We report here the degree of spin polarisation near the Fermi level and density of states near the Fermi level of 10 crystals that contain vanadium, as calculated at the revTPSS level in VASP 6.6.1. All calculations were carried out on structures relaxed beforehand with PBE. The mean atomic mass is not a calculated quantity but follows directly from the chemical formula.

| crystal | degree of spin polarisation (%) | mean atomic mass (u) | DOS within 0.2 eV of the Fermi level (states/eV per atom) |
|---|---|---|---|
| Zr2VIr3Si3 (Amm2) | 5.0 | 99.37 | 0.503 |
| VInSnC (P3m1) | 38.1 | 74.12 | 0.683 |
| VBiN2F2 (Cmmm) | 3.1 | 54.32 | 0.262 |
| VWO4 (Cmmm) | 60.2 | 49.80 | 0.337 |
| VInSi2S2 (P4mm) | 53.2 | 47.68 | 0.448 |
| VGaSiC (P3m1) | 42.5 | 40.19 | 0.579 |
| SrVO3 (cubic perovskite) | 19.8 | 37.31 | 0.333 |
| VO2 (P4_2/mnm) | 99.8 | 27.65 | 0.479 |
| TiVO4 (Cmmm) | 100.0 | 27.13 | 0.469 |
| TiVO4 (I-4m2) | 98.7 | 27.13 | 0.528 |

The degree of spin polarisation near the Fermi level broadly decreases as the mean atomic mass increases across the table. VWO4 and SrVO3 depart from this pattern: with 49.80 u against 37.31 u, VWO4 has the higher mean atomic mass, yet its degree of spin polarisation near the Fermi level of 60.2 % is higher than the 19.8 % found for SrVO3. Values of the degree of spin polarisation near the Fermi level range from 3.1 % for VBiN2F2 to 100.0 % for TiVO4 (Cmmm).